# Computed static permittivity and volume per atom across crystals that contain barium

For 8 crystals that contain barium, the static permittivity and volume per atom were calculated with LDA, using Quantum ESPRESSO, and the results are collected in the table.

```
crystal,static relative permittivity,volume per atom (Å³)
BaO (rock salt),62.46,20.33
BaCaCl2F2 (P4mm),11.14,18.81
BaHI (P4/nmm),9.31,26.44
Ba2CaTeO6 (I4/m),17.25,14.28
BaCd3F8 (Pm-3m),8.66,13.91
Ba3CdF8 (Pm-3m),8.56,16.97
BaSrHfTiO6 (Pmm2),58.27,12.90
Ba2CaWO6 (I4/m),24.70,14.10
```

Of all crystals in the table, BaHI has the largest volume per atom, at 26.44 Å³, and BaSrHfTiO6 the smallest, at 12.90 Å³. Sorting by static permittivity does not put the volume per atom values into any recognisable order.